## Comparing films that contain nickel by work function and density of states near the Fermi level

Using GPAW and r2SCAN, we calculated the work function and density of states near the Fermi level for 14 films that contain nickel, and the table shows the results. Before these calculations, the structures had been relaxed with PBEsol.

\begin{tabular}{lrrrr}
\hline
crystal & crystal structure & film & work function (eV) & DOS within 0.2 eV of the Fermi level (states/eV per atom) \\
\hline
NiS2(001) & Pa-3 & 11.0 Å & 5.0 & 0.645 \\
YNi(010) & Pnma & 8.1 Å & 3.4 & 0.691 \\
NiAs2(111) & – & 10 Å, As at the surface & 4.9 & 0.420 \\
Al3NiCu2(10-10) & – & 7 Å, Al at the surface & 4.4 & 0.384 \\
NiPd2IrGe2(001) & P-4m2 & 12.7 Å & 4.7 & 0.429 \\
Ni3Bi2As4(111) & – & 10 Å, Bi at the surface & 4.0 & 0.625 \\
HfNiGe2(100) & Pmn2\_1 & 7.8 Å & 4.2 & 0.490 \\
HfTiNi2Si4(100) & – & 8 Å, Hf at the surface & 4.1 & 0.340 \\
NiPdSi2(001) & P2\_1/m & 5.8 Å & 4.6 & 0.508 \\
CoNiSi2(110) & Pmc2\_1 & 8.2 Å & 4.5 & 0.382 \\
In3Ni2(0001) & P-3m1 & 15.8 Å & 4.3 & 0.315 \\
BaNi2As2(101) & I4/mmm & 11.6 Å & 4.2 & 0.625 \\
TiNiSi2(100) & – & 8 Å, Ti at the surface & 4.3 & 0.402 \\
Li4NiPdAs4(100) & C2/m & 12.6 Å & 3.4 & 0.186 \\
\hline
\end{tabular}

No crystal in the table exceeds the density of states near the Fermi level of YNi(010), at 0.691 states/eV per atom, and none falls below that of Li4NiPdAs4(100), at 0.186 states/eV per atom. Whatever the density of states near the Fermi level, the work function seems to go its own way in this table.